For 11 crystals of space group P3m1, the formation energy, elastic constant C13, elastic constant C11 and maximum zone-centre phonon frequency without LO shift given below were obtained from PET-OMat-S calculations performed in UPET.

| crystal | formation energy (eV/atom) | C13 (GPa) | C11 (GPa) | max. phonon at Γ, no LO shift (cm⁻¹) |
|---|---|---|---|---|
| Ta3GeSn2 | 0.411 | 37 | 125.68 | 231.27 |
| Si2Ge3C | 0.336 | 41 | 147.09 | 721.62 |
| AlCo5Ag6 | 0.255 | 76 | 174.25 | 257.51 |
| Si5Ge5Pb2 | 0.196 | 33 | 102.73 | 420.11 |
| Co6Ni5Rh | 0.028 | 110 | 330.47 | 288.02 |
| Al3BiSbAs | -0.126 | 24 | 89.09 | 341.73 |
| In2Ni2Pd | -0.183 | 63 | 148.35 | 245.85 |
| NiAuSnSb | -0.215 | 69 | 129.72 | 210.45 |
| Ta3Mo3C4 | -0.315 | 171 | 444.30 | 664.47 |
| Ta3VN2 | -0.847 | 194 | 367.22 | 565.38 |
| Mg8Te3Se4S | -1.107 | 28 | 59.90 | 361.51 |

In most cases, the elastic constant C13 is higher where the elastic constant C11 is higher. The tendency does not hold for Si2Ge3C relative to NiAuSnSb: with 147.09 GPa against 129.72 GPa, Si2Ge3C has the higher elastic constant C11, but its elastic constant C13 of 41 GPa is lower than that of NiAuSnSb, 69 GPa.